For 6 crystals that contain nitrogen, optB86b-vdW calculations in VASP yield the density of states at the Fermi level, formation energy and volume per atom shown in the table.

| crystal | structure | DOS at the Fermi level (states/eV per atom) | formation energy (eV/atom) | volume per atom (Å³) |
|---|---|---|---|---|
| ZrN | rock salt | 0.336 | -1.991 | 12.0 |
| TaN | WC type | 0.032 | -1.367 | 10.8 |
| TaN | wurtzite | 0.220 | -0.919 | 13.0 |
| ZnSiN2 | P-6m2 | 0.270 | 0.275 | 11.7 |
| TaN | P-62m | 0.093 | -1.368 | 11.4 |
| TaN | zinc blende | 0.717 | -0.819 | 13.3 |

A larger volume per atom usually goes with a higher density of states at the Fermi level in this set. One exception is TaN (wurtzite) compared with ZrN. Its volume per atom is larger (13.0 Å³ against 12.0 Å³), while its density of states at the Fermi level is lower (0.220 states/eV per atom against 0.336 states/eV per atom).